## Crystals of space group Pm: volume per atom, density, formation energy and minimum direct gap

This covers 15 crystals of space group Pm. For each one the table gives volume per atom, density, formation energy and minimum direct gap, calculated with LDA in CP2K 2026.2. LDA tends to give slightly smaller volumes than measured, so slightly higher densities.

```
crystal      volume per atom (Å³)  density (g/cm³)  formation energy (eV/atom)  minimum direct gap (eV)
CdGeH2O4                    8.620            6.045                     −1.5562                    1.650
Al2GaAsN4                  11.204            4.718                     −0.8112                    1.301
YMgGaSnN4                  13.853            5.359                     −0.8807                    1.044
Zr3TiSe2O6                 14.321            5.561                     −2.9625                    0.959
AlGa5P6                    19.764            3.931                     −0.4622                    1.485
GeSnS2                     20.834            5.090                     −0.4250                    0.626
AlGa3As2P2                 20.959            4.436                     −0.4223                    1.304
Si3Ge12Sn                  21.988            5.072                      0.0326                    0.182
AlGa5As6                   22.227            5.137                     −0.3574                    0.630
AlGa2InAs4                 23.476            5.136                     −0.3283                    0.477
Mo4Te7S                    23.899            7.580                     −0.3030                    0.723
Sb4Se3S3                   24.748            5.503                     −0.2715                    0.920
Al4Te2SeS                  26.259            3.748                     −0.5865                    0.885
Sc3SbTe3Se3                26.465            5.499                     −1.1245                    0.839
In8Se7S                    27.814            5.610                     −0.5103                    0.261
```

- I looked for a relation between formation energy and density. In this table there isn't a clear one.
- The 6 crystals that contain aluminium have a mean density of 4.518 g/cm³. The others average 5.702 g/cm³.
- For density, Mo4Te7S is at the top with 7.580 g/cm³. Al4Te2SeS is at the bottom with 3.748 g/cm³.